Table of formation energy and lattice parameter a for crystals of space group P-6c2

For 12 crystals of space group P-6c2, the table gives the formation energy and lattice parameter a as calculated in VASP at the PBE+U level. The mean atomic mass is not a calculated result. It follows directly from the formula.

```
crystal    formation energy (eV/atom)  a (Å)  mean atomic mass (u)
KNiN3O9                        -1.037   7.10                  20.3
RbVMn3O9                       -1.764   7.30                  31.8
RbCoHg3F9                      -1.987   7.01                  65.5
CsVGe3O9                       -2.163   7.15                  39.0
SrVGe3O9                       -2.392   6.74                  35.7
RbNiP3O9                       -2.510   6.78                  27.2
NaFeP3O9                       -2.538   6.60                  22.6
CsZn3NiF9                      -2.595   7.47                  39.9
EuSi3GeO9                      -3.049   6.55                  32.3
CsBe3NiF9                      -3.271   6.87                  27.8
RbMg3NiF9                      -3.325   7.29                  27.7
RbMnBe3F9                      -3.411   6.87                  24.2
```

No clear trend links the formation energy to the lattice parameter a across these crystals. The formation energy is highest for KNiN3O9, at -1.037 eV/atom, and lowest for RbMnBe3F9, at -3.411 eV/atom.